### A table of effective hole mass, formation energy and density for crystals that contain aluminium

We begin with a table of 9 crystals that contain aluminium and their effective hole mass, formation energy and density. The values come from calculations with revPBE+D3(BJ), carried out in CP2K 2026.2.

```
crystal,structure,hole mass (mₑ),formation energy (eV/atom),density (g/cm³)
Al3In2As3P2,Imm2,0.223,-0.3047,4.2
AlIn2AsP2,Cm,0.188,-0.2600,4.5
Al3B2As3P2,Imm2,0.292,-0.1228,3.7
Al2InSb2As,P3m1,0.129,-0.0769,4.8
AlGa2InS6,R3,0.637,-0.8663,4.3
AlGaIn4As2P4,Cm,0.139,-0.2421,4.7
Al3Ga2As3P2,Imm2,0.241,-0.3987,3.9
AlGa3In2P6,Cm,0.232,-0.3433,4.2
Al3As2P,P3m1,0.291,-0.4366,3.4
```

Crystals with a larger effective hole mass tend to have a lower density. We should not read too much into this tendency. For AlGa2InS6 the effective hole mass is 0.637 mₑ and for Al3Ga2As3P2 it is 0.241 mₑ, so AlGa2InS6 has the larger effective hole mass. Its density, however, is higher, at 4.3 g/cm³ against 3.9 g/cm³. Of all the crystals listed, AlGa2InS6 has the largest effective hole mass, at 0.637 mₑ. The smallest effective hole mass belongs to Al2InSb2As, at 0.129 mₑ.

These results do not establish that each crystal can be made. A few of them exist only as entries on paper.